# Density and volume per atom across crystals that contain hafnium

Below are PET-OMAD-S values of density and volume per atom for 9 crystals that contain hafnium, obtained with UPET 0.3.1.

```
crystal     structure  density (g/cm³)  volume per atom (Å³)
Na3HfF8          Cmcm             3.54                 15.63
HfTiS4             Pc             5.31                 18.48
ZrHfS4         I4_1/a             5.45                 20.21
ScHfTi2Si4         Pm             5.68                 15.77
HfSiGeN4           Pm             6.16                 12.92
Hf2SiGeO8        Pmmm             7.59                 10.67
ZrHf3O8         I-42m             9.56                 10.92
ZrHf2CN2           C2            11.45                 11.80
HfTa4C5          R-3m            14.32                 11.16
```

Extremes of density: HfTa4C5 at 14.32 g/cm³ and Na3HfF8 at 3.54 g/cm³. A higher density tends to go with a smaller volume per atom.

An exception is ZrHfS4: its density is higher than that of Na3HfF8 (5.45 g/cm³ against 3.54 g/cm³), yet its volume per atom is larger (20.21 Å³ against 15.63 Å³). Although ZrHfS4 has the larger volume per atom, it is the denser of the two. Its atoms are heavier on average, 66.33 u against 33.29 u for Na3HfF8.